The table below lists the density and elastic constant C13 of 10 crystals of space group R3m that contain phosphorus, calculated with PET-OMat-S in UPET 0.3.1.

<table>
<tr><th>crystal</th><th>density (g/cm³)</th><th>C13 (GPa)</th></tr>
<tr><td>Al5As2P3</td><td>2.9</td><td>38</td></tr>
<tr><td>Al4AsP2N</td><td>2.9</td><td>48</td></tr>
<tr><td>Al2Ga3P4N</td><td>3.5</td><td>41</td></tr>
<tr><td>Al2In3P5</td><td>3.8</td><td>36</td></tr>
<tr><td>AlGa4P4N</td><td>3.9</td><td>40</td></tr>
<tr><td>Ga3In2P5</td><td>4.3</td><td>34</td></tr>
<tr><td>AlGa6P4N3</td><td>4.3</td><td>48</td></tr>
<tr><td>Ga4SbAsP2</td><td>4.7</td><td>29</td></tr>
<tr><td>AlIn4As3P2</td><td>4.7</td><td>29</td></tr>
<tr><td>In5As4P</td><td>5.2</td><td>26</td></tr>
</table>

As a general tendency, a higher elastic constant C13 goes with a lower density in this table. Against the tendency, AlGa6P4N3 shows a higher elastic constant C13 than Al5As2P3 (48 GPa vs. 38 GPa), while its density is higher (4.3 g/cm³ vs. 2.9 g/cm³). The 7 crystals that contain aluminium have a mean density of 3.7 g/cm³. The others average 4.7 g/cm³.